A computational survey of mean nearest-neighbour distance and surface energy in films with (001) faces

This table lists 9 films with (001) faces together with their mean nearest-neighbour distance and surface energy, each computed with PBEsol as implemented in GPAW 26.7.0.

<table>
<tr><th>crystal</th><th>crystal structure</th><th>film</th><th>mean nearest-neighbour distance (Å)</th><th>surface energy (J/m²)</th></tr>
<tr><td>TiSiGe(001)</td><td>C2/c</td><td>8.6 Å</td><td>2.532</td><td>1.92</td></tr>
<tr><td>TaC(001)</td><td>rock salt</td><td>13.3 Å</td><td>2.167</td><td>1.73</td></tr>
<tr><td>PtP2(001)</td><td>Pa-3</td><td>8.6 Å</td><td>2.240</td><td>1.68</td></tr>
<tr><td>TiGe2(001)</td><td>Fddd</td><td>4.4 Å</td><td>2.582</td><td>1.59</td></tr>
<tr><td>RhAs2(001)</td><td>P2_1/c</td><td>11.2 Å</td><td>2.393</td><td>1.20</td></tr>
<tr><td>NbAl12(001)</td><td>Im-3</td><td>7.6 Å</td><td>2.706</td><td>1.17</td></tr>
<tr><td>ZnP2(001)</td><td>P4_32_12</td><td>18.4 Å</td><td>2.226</td><td>0.61</td></tr>
<tr><td>PtAs2(001)</td><td>C2/m</td><td>5.5 Å</td><td>2.476</td><td>0.41</td></tr>
<tr><td>NiS2(001)</td><td>Pa-3</td><td>8.3 Å</td><td>2.158</td><td>0.35</td></tr>
</table>

The surface energy is highest for TiSiGe(001), at 1.92 J/m², and lowest for NiS2(001), at 0.35 J/m². No clear relationship between the surface energy and the mean nearest-neighbour distance emerges from this table.